Using GPAW 26.7.0 at the PBE+D3 level, we have calculated the electron affinity, ionisation energy and minimum direct gap of 6 films that contain sulfur, and the table below sets them side by side. The crystal structures used here had been relaxed beforehand with PBE.

```
crystal        crystal structure                   film  electron affinity (eV)  ionisation energy (eV)  minimum direct gap (eV)
BaSeS(010)                    Cc                  7.4 Å                   2.712                     3.8                      1.1
ZnS(11-20)              wurtzite                  5.8 Å                   3.523                     6.3                      2.8
Zn2SeS(10-10)             P6_3mc                  3.4 Å                   3.559                     5.8                      2.2
Si2SO3(001)                    –  7 Å, S at the surface                   4.183                     7.1                      2.9
CdS(10-10)              wurtzite                 10.9 Å                   4.526                     6.0                      1.4
SnS2(110)                  I-42d                  6.5 Å                   4.541                     6.2                      1.7
```

The ionisation energy is highest for Si2SO3(001), where it reaches 7.1 eV, and lowest for BaSeS(010), where it comes to 3.8 eV. In most cases, a crystal with a larger minimum direct gap also has a higher ionisation energy, though this should be read as a tendency rather than a strict rule. Zn2SeS(10-10) is one case that doesn't fit. Its minimum direct gap of 2.2 eV is larger than the 1.4 eV of CdS(10-10). Its ionisation energy of 5.8 eV is lower than the 6.0 eV of CdS(10-10).